Calculated density of states near the Fermi level, volume per atom and formation energy of crystals that contain molybdenum

The table lists the density of states near the Fermi level, volume per atom and formation energy of 16 crystals that contain molybdenum. All values were calculated with r2SCAN in VASP.

| crystal | DOS within 0.2 eV of the Fermi level (states/eV per atom) | volume per atom (Å³) | formation energy (eV/atom) |
|---|---|---|---|
| RuMoN2 (R-3m) | 0.7 | 9.9 | 0.2316 |
| TiMoCN (P4/mmm) | 0.5 | 10.0 | −0.7707 |
| HfTiMo2N4 (Pmm2) | 0.2 | 10.2 | −1.1945 |
| ZrW2MoN4 (P3m1) | 0.4 | 10.6 | −0.6217 |
| ZrMoC2 (P4/mmm) | 0.4 | 11.6 | −0.4456 |
| TiCo3Ru3Mo (P4mm) | 1.1 | 12.7 | −0.0272 |
| CoNiMoSi6 (Imm2) | 0.3 | 13.7 | −0.2116 |
| WMoSi3Ge (Cm) | 0.1 | 13.8 | −0.2697 |
| MoP2 (P6/mmm) | 0.6 | 13.8 | 0.5863 |
| PdWMoSi3 (Amm2) | 0.7 | 14.1 | 0.0095 |
| IrRu5WMo (Amm2) | 0.8 | 14.1 | −0.1465 |
| Ru2Mo (I4/mmm) | 1.2 | 14.3 | 0.1147 |
| Al4Ni2Ru2Mo (P3m1) | 0.7 | 15.5 | −0.0722 |
| Ag2Mo5 (Fmmm) | 0.7 | 16.1 | 0.3166 |
| Ta2W2Mo (Cm) | 0.5 | 16.6 | −0.0899 |
| NbMo (P2/m) | 0.6 | 16.7 | −0.0717 |

Ru2Mo has the highest density of states near the Fermi level, with 1.2 states/eV per atom. WMoSi3Ge has the lowest, with 0.1 states/eV per atom. Crystals with a higher formation energy mostly have a higher density of states near the Fermi level as well. An exception is MoP2. Its formation energy of 0.5863 eV/atom is higher than the −0.1465 eV/atom of IrRu5WMo. Its density of states near the Fermi level of 0.6 states/eV per atom is lower than the 0.8 states/eV per atom of IrRu5WMo. Split the table into two groups. The 5 crystals that contain ruthenium have a mean density of states near the Fermi level of 0.9 states/eV per atom. The rest have a mean of 0.5 states/eV per atom.